### Volume per atom, effective electron mass and effective hole mass of crystals that contain aluminium

The table lists 9 crystals that contain aluminium with their volume per atom, effective electron mass and effective hole mass. All values were calculated with LDA in ABINIT 10.8.3.

| crystal | volume per atom (Å³) | electron mass (mₑ) | hole mass (mₑ) |
|---|---|---|---|
| AlGaIn2N4 (Pm) | 12.6 | 0.15 | 0.37 |
| Al2BAsP2 (I-4m2) | 17.5 | 0.31 | 0.29 |
| Al2SbAs (P-4m2) | 25.2 | 0.14 | 0.19 |
| Al4SbAs3 (I-42m) | 23.7 | 0.20 | 0.21 |
| InAlSb2 (P3m1) | 30.8 | 0.05 | 0.09 |
| ScAlN2 (P-4m2) | 11.9 | 0.60 | 1.77 |
| AlBN2 (R3m) | 7.9 | 0.40 | 0.90 |
| AlN (rock salt) | 8.0 | 0.40 | 0.60 |
| Al3InO6 (R3) | 9.1 | 0.40 | 2.07 |

Of all the crystals here, Al3InO6 has the largest effective hole mass: 2.07 mₑ. At the other end sits InAlSb2, with 0.09 mₑ. Crystals with a larger effective electron mass tend to have a larger effective hole mass as well. The rule is not strict. Al2BAsP2 and AlGaIn2N4 break the pattern. With 0.31 mₑ against 0.15 mₑ, Al2BAsP2 has the larger effective electron mass. Its effective hole mass of 0.29 mₑ is smaller than the 0.37 mₑ of AlGaIn2N4. Split the table in two. The 3 crystals that contain antimony have a mean effective hole mass of 0.16 mₑ. The others have a mean of 1.00 mₑ.